**Table of band gap and effective electron mass for crystals that contain titanium**

Below are band gap and effective electron mass for 6 crystals that contain titanium. All numbers come from r2SCAN calculations run in GPAW. Geometries come from an earlier relaxation with PBEsol.

| crystal | structure | band gap (eV) | electron mass (mₑ) |
|---|---|---|---|
| TiGeO3 | cubic perovskite | 2.4 | 0.3 |
| NaTi2BiO6 | P4/mmm | 2.4 | 0.7 |
| TiSiO4 | Cmmm | 1.6 | 0.9 |
| TiWO5 | Pmc2_1 | 1.1 | 1.0 |
| CsTiTlBr6 | P3m1 | 1.8 | 2.1 |
| TiSiO4 | F-43m | 4.6 | 3.9 |

Here the band gap gives no useful hint about the effective electron mass. The band gap ranges from 1.1 eV for TiWO5 to 4.6 eV for TiSiO4 (F-43m).